This table holds calculated work function and mean nearest-neighbour distance for 16 films with (110) faces. The method is PBEsol, and the program is the unnamed code.

<table>
<tr><th>crystal</th><th>crystal structure</th><th>film</th><th>work function (eV)</th><th>mean nearest-neighbour distance (Å)</th></tr>
<tr><td>RuOsB4(110)</td><td>Pmm2</td><td>7.3 Å</td><td>5.460</td><td>1.8903</td></tr>
<tr><td>Fe2Co3Ni(110)</td><td>Pmm2</td><td>8.1 Å</td><td>5.128</td><td>2.4112</td></tr>
<tr><td>Al3Ni2Au3(110)</td><td>P4mm</td><td>9.2 Å</td><td>4.754</td><td>2.5289</td></tr>
<tr><td>AlCoAg(110)</td><td>I4mm</td><td>10.2 Å</td><td>4.692</td><td>2.4500</td></tr>
<tr><td>MnNi2Sn(110)</td><td>Heusler</td><td>8.4 Å</td><td>4.515</td><td>2.5029</td></tr>
<tr><td>NiW(110)</td><td>P4/mmm</td><td>11.2 Å</td><td>4.481</td><td>2.5498</td></tr>
<tr><td>Al5InPd6(110)</td><td>–</td><td>10 Å, In at the surface</td><td>4.469</td><td>2.5334</td></tr>
<tr><td>Hf3TiC4(110)</td><td>P4/mmm</td><td>11.4 Å</td><td>4.245</td><td>2.2066</td></tr>
<tr><td>PtSn4(110)</td><td>Ccce</td><td>8.4 Å</td><td>4.224</td><td>2.6902</td></tr>
<tr><td>Ru2Mo(110)</td><td>C2/m</td><td>7.8 Å</td><td>4.181</td><td>2.5125</td></tr>
<tr><td>ZrRu(110)</td><td>CsCl type</td><td>4.6 Å</td><td>4.117</td><td>2.6256</td></tr>
<tr><td>TiTaC(110)</td><td>Imma</td><td>8.7 Å</td><td>4.090</td><td>2.1028</td></tr>
<tr><td>TiMoN(110)</td><td>I4_1md</td><td>4.4 Å</td><td>3.712</td><td>1.9493</td></tr>
<tr><td>Nb5CN4(110)</td><td>I4/m</td><td>9.9 Å</td><td>3.281</td><td>2.0829</td></tr>
<tr><td>RaBa2(110)</td><td>–</td><td>11 Å, Ba at the surface</td><td>2.424</td><td>4.2592</td></tr>
<tr><td>Y4HfN5(110)</td><td>I4/m</td><td>5.3 Å</td><td>2.294</td><td>2.2113</td></tr>
</table>

In this table, work function and mean nearest-neighbour distance show no clear relation. The 3 entries that contain nitrogen average 3.096 eV in work function, against 4.368 eV for all other entries. The work function is largest for RuOsB4(110), at 5.460 eV, and smallest for Y4HfN5(110), at 2.294 eV.